The table below lists volume per atom and density for 8 crystals of space group Im-3. These are calculated values, obtained with MACE-MPA-0 using MACE 0.3.16. The mean atomic mass in the table is not a calculated result. It follows directly from the formula.

```
crystal,mean atomic mass (u),volume per atom (Å³),density (g/cm³)
LaOs4Sb12,139,24.47,9.425
CoSb3,106,23.76,7.413
TaAl12,39,16.83,3.830
Zr4Zn3SnO12,44,12.56,5.764
Hf4Zn3SnO12,61,12.17,8.328
SrV4Mn3O12,32,10.88,4.948
Ti4Zn3SnO12,35,10.78,5.380
CaV4Mn3O12,30,10.69,4.665
```

If you compare mean atomic masses and volumes per atom, the crystals with the higher mean atomic masses mostly also have the larger volumes per atom. Hf4Zn3SnO12 goes against this. Its mean atomic mass is higher than that of TaAl12 (61 u against 39 u), yet its volume per atom is smaller (12.17 Å³ against 16.83 Å³). If you take only the 5 crystals that contain oxygen, their mean volume per atom is 11.42 Å³. For the others it is 21.69 Å³.